### Elastic constant C13, density and formation energy of crystals that contain nitrogen

In the table below, 8 crystals that contain nitrogen are listed together with their elastic constant C13, density and formation energy, which were calculated with PET-OMat-S using UPET 0.3.1. Unlike the other columns, the mean atomic mass was not calculated but derived from the formula.

| crystal | mean atomic mass (u) | C13 (GPa) | density (g/cm³) | formation energy (eV/atom) |
|---|---|---|---|---|
| TiCrN (P3m1) | 38.0 | 107.19 | 5.76 | -0.8733 |
| Al2InP2N (I-4m2) | 40.8 | 72.14 | 3.72 | -0.4784 |
| Mn6Ga2CN (P4/mmm) | 49.5 | 86.82 | 7.56 | -0.2622 |
| ZrHfCrN3 (P3m1) | 60.6 | 141.48 | 9.32 | -1.3539 |
| TaNbVN3 (P-6) | 61.1 | 150.88 | 9.31 | -1.0167 |
| TiTaN2 (P-6) | 64.2 | 125.89 | 9.63 | -1.3505 |
| TaRuCN (P-6) | 77.0 | 223.99 | 11.33 | 0.1025 |
| In4Sb2PN (R3m) | 93.5 | 31.52 | 5.48 | 0.1280 |

For most entries, a higher elastic constant C13 is accompanied by a higher density. TaNbVN3 and TiTaN2 run against this tendency. Although TaNbVN3 has the higher elastic constant C13 (150.88 GPa, compared with 125.89 GPa for TiTaN2), its density of 9.31 g/cm³ is lower than the 9.63 g/cm³ of TiTaN2. For the 3 crystals that contain tantalum, the mean elastic constant C13 is 166.92 GPa. For the remaining crystals it is 87.83 GPa.